CHGNet 0.3.0 calculations in the chgnet package gave the density and volume per atom listed here for 15 crystals that contain thallium. The mean atomic mass was derived from the formula alone.

```
crystal,structure,mean atomic mass (u),density (g/cm³),volume per atom (Å³)
AlTlH4,I4/mcm,39,5.567,11.701
Tl2SnF6,P-3m1,71,6.336,18.680
AlTlBi2O6,P4/mmm,75,9.187,13.472
TlSbO3,R-3,75,7.203,17.250
K2InTl,F-43m,99,4.756,34.684
TlCuSe2,I-42d,106,6.735,26.251
TlFe3Te3,P6_3/m,108,7.482,23.929
TlF,zinc blende,112,6.179,30.016
TlCl,zinc blende,120,4.253,46.825
TlAs,zinc blende,140,7.343,31.582
TlBr,zinc blende,142,4.406,53.573
La3Tl,Cu3Au type,155,7.840,32.889
CaTl3,Cu3Au type,163,9.325,29.079
TlI,zinc blende,166,4.638,59.308
RbTl2Bi,Heusler,176,8.098,36.048
```

Where the mean atomic mass was higher, the volume per atom was mostly larger too. The comparison of CaTl3 with K2InTl ran the other way. With 163 u against 99 u, CaTl3 had the higher mean atomic mass, yet its volume per atom of 29.079 Å³ was smaller than the 34.684 Å³ of K2InTl.